We start with 6 sheets that contain germanium. Their ionisation energy and minimum direct gap were calculated with LDA in GPAW 26.7.0, and the table shows the results. The structures themselves come from an earlier relaxation with rVV10, not from the method used for the properties.

| crystal | form | ionisation energy (eV) | minimum direct gap (eV) |
|---|---|---|---|
| Ge2SeS | 4 layers | 5.017 | 1.1 |
| Ge3SnI8 | 3 layers | 5.687 | 1.9 |
| GeSnF4 | 2 layers | 6.601 | 3.9 |
| GeS | 3 layers | 5.215 | 1.4 |
| Al2Ge2Se5 | single layer | 5.600 | 1.0 |
| GeSe | 2 layers | 4.962 | 1.0 |

The mean minimum direct gap is 1.0 eV for the 3 crystals that contain selenium and 2.4 eV for all other crystals in the table. The minimum direct gap follows the ionisation energy fairly well here. In most pairs of crystals, the one with the higher ionisation energy also has the larger minimum direct gap. Al2Ge2Se5 and Ge2SeS are an example that does not fit. Although the ionisation energy of Al2Ge2Se5 is higher (5.600 eV, versus 5.017 eV for Ge2SeS), its minimum direct gap is smaller (1.0 eV, versus 1.1 eV).